## The maximum gap near the Fermi level and distance to the site's neighbours of point defects in crystals that contain indium

In this example, VASP and r2SCAN were used to calculate the maximum gap near the Fermi level and distance to the site's neighbours for 8 point defects in crystals that contain indium, and the results are collected in the table below.

| crystal | crystal structure | defect | max. gap near the Fermi level (eV) | mean distance to neighbours (Å) |
|---|---|---|---|---|
| Al2GaInSe6 | Cm | 25% Ge | 0.66 | 2.503 |
| AlGa2InO6 | R3 | Sn-doped, cell of 40 atoms | 2.89 | 2.133 |
| Al2GaIn2P5 | R3m | Si-doped, cell of 30 atoms | 1.45 | 2.422 |
| InAgSe2 | I-42d | Hg-doped, cell of 40 atoms | 0.33 | 2.666 |
| AlIn3Sb2As2 | C2 | 25% Si | 0.65 | 2.565 |
| AlInSbAs | P3m1 | Sn-doped, cell of 36 atoms | 0.26 | 2.796 |
| AlGa4InP6 | R3 | Cd-doped, cell of 24 atoms | 1.47 | 2.520 |
| ScInN2 | P3m1 | Sn-doped, cell of 36 atoms | 0.90 | 2.092 |

The largest maximum gap near the Fermi level belongs to Sn-doped AlGa2InO6, at 2.89 eV. At the other end sits Sn-doped AlInSbAs, whose maximum gap near the Fermi level of 0.26 eV is the smallest in the table. As a general pattern, the distance to the site's neighbours tends to be smaller where the maximum gap near the Fermi level is larger. Some crystals may not follow it.

Looking closely, Cd-doped AlGa4InP6 and Sn-doped ScInN2 do not fit the pattern. The maximum gap near the Fermi level is 1.47 eV for Cd-doped AlGa4InP6 and 0.90 eV for Sn-doped ScInN2, while the distance to the site's neighbours is 2.520 Å for Cd-doped AlGa4InP6 and 2.092 Å for Sn-doped ScInN2, so the distance to the site's neighbours of Cd-doped AlGa4InP6 is larger. Splitting the table into two groups helps. Those that contain gallium, 4 crystals in all, average 1.62 eV in maximum gap near the Fermi level, compared with 0.54 eV for the rest.